The data cover 13 crystals of three elements. Their band gap, effective hole mass and density were computed in VASP 6.6.1 at the r2SCAN level. No calculation was needed for the mean atomic mass. The formula determines it.

| crystal | structure | band gap (eV) | hole mass (mₑ) | density (g/cm³) | mean atomic mass (u) |
|---|---|---|---|---|---|
| B6P5N | Cm | 1.45 | 0.30 | 3.053 | 19 |
| Si2GeN4 | P2_1/m | 4.21 | 1.13 | 3.954 | 26 |
| Na2Ti3Cl8 | R3m | 0.60 | 7.08 | 2.822 | 36 |
| NaSbO2 | C2/c | 1.72 | 0.94 | 4.799 | 44 |
| Nb2SnO6 | P-3m1 | 1.28 | 1.61 | 6.460 | 45 |
| Ga3InS6 | P1 | 2.28 | 0.94 | 3.748 | 52 |
| MgZnSe2 | R3m | 2.24 | 0.38 | 4.206 | 62 |
| NaAgSe | I4/mmm | 1.90 | 0.96 | 3.715 | 70 |
| In2Pb2O5 | Ima2 | 1.67 | 1.27 | 8.209 | 80 |
| Zn5Te3Se2 | Cm | 1.59 | 0.25 | 5.518 | 87 |
| Cs2HI | P4/mbm | 3.29 | 3.21 | 3.793 | 98 |
| Mg3Hg2Te5 | I-4m2 | 1.04 | 0.32 | 5.360 | 111 |
| HfPtSn | half-Heusler | 1.06 | 0.38 | 12.842 | 164 |

The effective hole mass varies without a clear pattern when the crystals are compared by density. Among the crystals, 3 contain sodium. Their mean effective hole mass is 2.99 mₑ, against 0.98 mₑ for the rest. Na2Ti3Cl8 has the largest effective hole mass, with 7.08 mₑ. Zn5Te3Se2 has the smallest, with 0.25 mₑ.